Effective hole mass and band gap for a set of crystals of three elements

Listed are 9 crystals of three elements together with their effective hole mass and band gap. The numbers come from calculations with optB88-vdW, run in VASP. Structures were relaxed with PBEsol first, and the properties were then calculated on those fixed structures with a different method. The mean atomic mass column is derived from the formula and is not a computed property.

<table>
<tr><th>crystal</th><th>hole mass (mₑ)</th><th>mean atomic mass (u)</th><th>band gap (eV)</th></tr>
<tr><td>Al5In3Sb8 (Cm)</td><td>0.1</td><td>91</td><td>0.660</td></tr>
<tr><td>MgSnO3 (R-3)</td><td>1.9</td><td>38</td><td>2.846</td></tr>
<tr><td>Sc3Al2N5 (C2/m)</td><td>0.4</td><td>26</td><td>0.536</td></tr>
<tr><td>ScAgO2 (P6_3/mmc)</td><td>1.5</td><td>46</td><td>2.322</td></tr>
<tr><td>SiCO4 (C222_1)</td><td>2.0</td><td>17</td><td>6.472</td></tr>
<tr><td>NaLiTe (P4/nmm)</td><td>0.5</td><td>53</td><td>2.446</td></tr>
<tr><td>AlIn3P4 (P-43m)</td><td>0.2</td><td>62</td><td>1.183</td></tr>
<tr><td>Hf2GeO6 (P-3m1)</td><td>1.0</td><td>58</td><td>2.182</td></tr>
<tr><td>TiSiC2 (R3m)</td><td>1.4</td><td>25</td><td>1.302</td></tr>
</table>

As a rough rule in this set, the larger the effective hole mass, the larger the band gap, with some pairs breaking the pattern. TiSiC2 runs against this trend. Its effective hole mass is larger than that of NaLiTe (1.4 mₑ against 0.5 mₑ), yet its band gap is smaller (1.302 eV against 2.446 eV).

A mean band gap of 3.456 eV is found for the 4 crystals that contain oxygen, against 1.225 eV for the remaining ones. Of all entries, SiCO4 has the largest band gap (6.472 eV) and Sc3Al2N5 has the smallest band gap (0.536 eV).